Using SevenNet-0 as implemented in SevenNet 0.13.0, the Poisson's ratio, maximum zone-centre phonon frequency without LO shift and longitudinal speed of sound were calculated for 17 crystals that contain yttrium. The results are shown below.

```
crystal	Poisson's ratio	max. phonon at Γ, no LO shift (cm⁻¹)	longitudinal speed of sound (km/s)
Y3Sc2GaN6 (Cm)	0.289	608.0	7.09
YScGaN3 (Imm2)	0.344	566.8	7.02
YScN2 (P4/nmm)	0.265	602.4	7.89
YNbPt2 (Amm2)	0.393	161.3	3.83
YVRu2 (P4/mmm)	0.409	268.3	4.98
La5YO9 (P3m1)	0.400	505.8	4.76
Y3GaO6 (R3)	0.321	584.5	6.40
Y2TaP3O (Immm)	0.349	555.8	5.33
YCrO3 (R3c)	0.295	655.4	6.40
YAlO3 (R3m)	0.321	676.0	7.61
La2LuY3O9 (P3m1)	0.405	546.3	5.01
Y2Al8Co (P4/mmm)	0.319	317.6	5.67
YMn2O4 (C2/c)	0.329	551.0	6.00
Y2ScBiO6 (R3)	0.342	556.7	5.77
Y4AlN5 (I4/mmm)	0.254	758.2	7.25
LaY (P3m1)	0.426	89.5	2.58
YZn (CsCl type)	0.349	110.2	3.97
```

As a rule, the longitudinal speed of sound and the maximum zone-centre phonon frequency without LO shift rise together here, although the rule need not hold for every pair. Not every pair follows this. Although YScN2 has a higher longitudinal speed of sound than YCrO3 (7.89 km/s against 6.40 km/s), its maximum zone-centre phonon frequency without LO shift is lower (602.4 cm⁻¹ against 655.4 cm⁻¹). These results do not settle whether each crystal can be made, and a few of them exist only on paper.